### Table of mean nearest-neighbour distance, formation energy, maximum zone-centre phonon frequency without LO shift and minimum optical phonon frequency for crystals that contain gallium

Listed below are 9 crystals that contain gallium and their mean nearest-neighbour distance, formation energy, maximum zone-centre phonon frequency without LO shift and minimum optical phonon frequency, each computed in GPAW 26.7.0 with PBEsol.

```
crystal         structure  mean nearest-neighbour distance (Å)  formation energy (eV/atom)  max. phonon at Γ, no LO shift (cm⁻¹)  min. optical phonon at Γ (cm⁻¹)
GaInPt       half-Heusler                                 2.67                      −0.496                                 162.4                              139
GaIn3Sb2As2            Cm                                 2.60                      −0.146                                 242.8                               35
AlGa2BAs4            P3m1                                 2.32                      −0.093                                 583.0                               48
Ga3Sb2As             Imm2                                 2.53                      −0.174                                 255.4                               53
GaCuS2              I-42d                                 2.28                      −0.616                                 364.4                               81
Al2GaInSb4           P3m1                                 2.68                      −0.092                                 317.1                               23
Ga3Sb2As            I-4m2                                 2.57                      −0.167                                 242.1                               50
AlGaSbAs             Pmm2                                 2.53                      −0.219                                 343.0                               64
Al2GaSb3             Imm2                                 2.65                      −0.125                                 313.6                               58
```

- The lowest formation energy was calculated for GaCuS2, −0.616 eV/atom, whereas Al2GaInSb4 reaches the highest formation energy in the set, −0.092 eV/atom.
- An inverse relation between formation energy and minimum optical phonon frequency is observed: a higher formation energy mostly goes with a lower minimum optical phonon frequency.
- A counterexample is Al2GaSb3, whose formation energy (−0.125 eV/atom) is higher than that of Ga3Sb2As (I-4m2) (−0.167 eV/atom) but whose minimum optical phonon frequency (58 cm⁻¹) is higher than the value for Ga3Sb2As (I-4m2) (50 cm⁻¹).
- The 6 crystals that contain antimony have a mean formation energy of −0.154 eV/atom, against −0.402 eV/atom for the rest.